Listed below are the effective electron mass and minimum direct gap of 7 crystals of space group Pmmm, as calculated with PBE in SIESTA. No calculation is required for the mean atomic mass, which is determined by the formula.

| crystal | electron mass (mₑ) | minimum direct gap (eV) | mean atomic mass (u) |
|---|---|---|---|
| Si3GeO8 | 0.411 | 3.1 | 24 |
| Ba2Hf2SO5 | 0.421 | 2.3 | 74 |
| CsGeI2Br | 0.206 | 1.9 | 108 |
| Hf2SiGeO8 | 0.379 | 1.5 | 49 |
| HfSi2GeO8 | 0.400 | 1.4 | 36 |
| SiGe2SnO8 | 0.209 | 0.9 | 35 |
| SiGeSn2O8 | 0.201 | 0.9 | 39 |

Crystals with a larger effective electron mass tend to have a larger minimum direct gap as well. An exception to this tendency is provided by HfSi2GeO8 and CsGeI2Br: HfSi2GeO8 has the larger effective electron mass of the two (0.400 mₑ against 0.206 mₑ), yet its minimum direct gap (1.4 eV) is smaller than that of CsGeI2Br (1.9 eV). For CsGeI2Br and SiGe2SnO8, the effective electron mass is almost identical (0.206 mₑ against 0.209 mₑ), whereas the minimum direct gap differs clearly (1.9 eV against 0.9 eV).